Here we look at 14 crystals that contain oxygen. Their minimum direct gaps were calculated with PBE0, using VASP, and are collected in the table. A relaxation with r2SCAN preceded these calculations and provided the crystal structures. The mean atomic mass is taken from the formula, not computed in the calculations.

| crystal | structure | mean atomic mass (u) | minimum direct gap (eV) |
|---|---|---|---|
| CuBiO2 | Immm | 76 | 2.4 |
| CuBiO2 | P2_1/m | 76 | 2.9 |
| BaSrHf2O6 | P4/mmm | 68 | 6.3 |
| BaCaHf2O6 | P4/mmm | 63 | 6.3 |
| BaSrHfTiO6 | Pmmm | 55 | 4.7 |
| BaSrTiSnO6 | Pmmm | 49 | 5.2 |
| HfSiO4 | P321 | 45 | 7.0 |
| LiAgO | half-Heusler | 44 | 0.8 |
| AlInCu2O4 | P2/m | 42 | 3.4 |
| ZrO2 | P4_2/nmc | 41 | 6.6 |
| CdCO3 | R-3c | 34 | 6.3 |
| Si2GeO6 | C222 | 25 | 7.5 |
| Li7TaO6 | R3 | 23 | 7.1 |
| ScAl3O6 | Cm | 22 | 7.1 |

Crystals with a larger minimum direct gap mostly have a lower mean atomic mass. Not every pair follows this. Although BaSrHf2O6 has a larger minimum direct gap than LiAgO (6.3 eV against 0.8 eV), its mean atomic mass is higher (68 u against 44 u). We see the same departure from the trend for BaCaHf2O6 and AlInCu2O4. Although BaCaHf2O6 has a larger minimum direct gap than AlInCu2O4 (6.3 eV versus 3.4 eV), its mean atomic mass (63 u) is higher than that of AlInCu2O4 (42 u). The minimum direct gap is 7.0 eV for HfSiO4 and 7.1 eV for Li7TaO6, nearly the same. The mean atomic mass, however, is 45 u for the first and 23 u for the second. Of the crystals in the table, 3 contain copper. Their mean minimum direct gap is 2.9 eV, compared with 5.9 eV for all the others. The calculations say nothing about whether each of these crystals can be made. Some of them exist only on paper so far.